We consider 10 single layers. Their electron affinity and band gap were calculated with CP2K at the PBE level and are listed below. Structural relaxation was carried out beforehand, with PBE+D3(BJ).

```
crystal   electron affinity (eV)  band gap (eV)
Hf3TiS8                    5.643          0.728
NbIBrO                     4.788          0.791
HfIN                       4.026          0.992
Sb2S3                      4.394          1.171
Re3S4Cl                    5.143          1.566
TaVO5                      6.812          1.906
Nb2O5                      6.476          2.832
CdMoTeO6                   5.050          3.288
HfCdCl6                    4.312          3.712
YScCl6                     4.226          4.099
```

The band gap does not follow the electron affinity in any evident way here.